Results for crystals of space group R3m: formation energy, mean nearest-neighbour distance and density

The table below gives the formation energy, mean nearest-neighbour distance and density of 8 crystals of space group R3m, as calculated with BLYP+D3(BJ) in SIESTA. The mean atomic mass is not a result of the calculations but follows directly from the formula.

<table>
<tr><th>crystal</th><th>formation energy (eV/atom)</th><th>mean nearest-neighbour distance (Å)</th><th>density (g/cm³)</th><th>mean atomic mass (u)</th></tr>
<tr><td>AlGa3TlN5</td><td>-0.589</td><td>1.97</td><td>6.7</td><td>51</td></tr>
<tr><td>AlGa3TlSb5</td><td>-0.054</td><td>2.69</td><td>5.6</td><td>105</td></tr>
<tr><td>AlGa3TlAs5</td><td>-0.266</td><td>2.49</td><td>5.5</td><td>82</td></tr>
<tr><td>BeSnAs2</td><td>-0.048</td><td>2.38</td><td>5.2</td><td>69</td></tr>
<tr><td>In2SeS</td><td>-0.646</td><td>2.64</td><td>5.0</td><td>85</td></tr>
<tr><td>Ga7Sb4P3</td><td>-0.190</td><td>2.49</td><td>5.0</td><td>76</td></tr>
<tr><td>Ga4Se3S</td><td>-0.673</td><td>2.46</td><td>4.8</td><td>68</td></tr>
<tr><td>AlGa3TlP5</td><td>-0.333</td><td>2.39</td><td>4.5</td><td>60</td></tr>
</table>

Of all crystals listed, AlGa3TlSb5 has the largest mean nearest-neighbour distance, at 2.69 Å, and AlGa3TlN5 the smallest, at 1.97 Å. A tendency can be seen for the mean atomic mass to be higher where the mean nearest-neighbour distance is larger. Against this tendency, Ga4Se3S has a larger mean nearest-neighbour distance than BeSnAs2 (2.46 Å against 2.38 Å) and still a lower mean atomic mass (68 u against 69 u).